The table below lists the elastic constant C44, elastic constant C13 and Poisson's ratio of 18 crystals that contain copper, all calculated with SevenNet-0 in SevenNet.

| crystal | structure | C44 (GPa) | C13 (GPa) | Poisson's ratio |
|---|---|---|---|---|
| Fe2Co5Cu3 | P3m1 | 30 | 65.77 | 0.343 |
| MgNiCu | P3m1 | 46 | 72.00 | 0.353 |
| LiCuSi | P-62m | 35 | 58.60 | 0.364 |
| AlCu | R-3m | 42 | 95.82 | 0.369 |
| CuRh | WC type | 53 | 128.19 | 0.370 |
| Cu3AgPt | R3m | 30 | 91.15 | 0.374 |
| NbCuO3 | R-3c | 68 | 156.89 | 0.374 |
| Al2NiCu | P3m1 | 32 | 104.08 | 0.380 |
| Sr2CuTeO6 | I4/m | 16 | 83.56 | 0.381 |
| Al5CuIr | P-6m2 | 26 | 90.56 | 0.384 |
| CoCu7 | P-6m2 | 13 | 60.35 | 0.387 |
| ZnCu2PbS4 | I-42m | 19 | 55.02 | 0.389 |
| CuInS2 | P6_3/mmc | 4 | 42.46 | 0.389 |
| CuBiTe2 | R-3m | 19 | 47.26 | 0.392 |
| InCuO2 | P6_3/mmc | 12 | 100.48 | 0.397 |
| ScCuS2 | R-3m | 2 | 51.09 | 0.398 |
| Al2CuAg | P-6m2 | 25 | 90.48 | 0.407 |
| Ti2Cu3Ag | P3m1 | 29 | 80.13 | 0.452 |

Of all the crystals in the table, Ti2Cu3Ag has the highest Poisson's ratio at 0.452, while Fe2Co5Cu3 has the lowest Poisson's ratio at 0.343. As a rule of thumb, the elastic constant C44 tends to be lower where the Poisson's ratio is higher. There are exceptions. Ti2Cu3Ag goes against this: its Poisson's ratio is higher than that of CoCu7 (0.452 against 0.387), yet its elastic constant C44 is higher (29 GPa against 13 GPa). NbCuO3 is a further exception. Its Poisson's ratio is higher than that of Fe2Co5Cu3 (0.374 against 0.343), yet its elastic constant C44 is higher than that of Fe2Co5Cu3 (68 GPa against 30 GPa). On average, the Poisson's ratio is 0.411 for the 3 crystals that contain silver and 0.378 for the rest.